# Calculated mean nearest-neighbour distance and minimum direct gap for crystals of space group R3m that contain oxygen

Calculated values of mean nearest-neighbour distance and minimum direct gap are given for 9 crystals of space group R3m that contain oxygen. The calculations used HSE06 in the unnamed code.

| crystal | mean nearest-neighbour distance (Å) | minimum direct gap (eV) |
|---|---|---|
| CdO | 2.194 | 1.068 |
| ZnO | 1.978 | 2.476 |
| PbTiO3 | 1.972 | 3.654 |
| MgGaInO4 | 1.983 | 3.930 |
| SnPbO3 | 2.106 | 4.041 |
| HfPbO3 | 2.107 | 4.181 |
| PbZrO3 | 2.102 | 4.210 |
| KNbO3 | 2.049 | 4.878 |
| MgO | 1.973 | 5.207 |

No clear link between the minimum direct gap and the mean nearest-neighbour distance appears in these data. The minimum direct gap of MgO is the largest in the table, at 5.207 eV, and that of CdO the smallest, at 1.068 eV.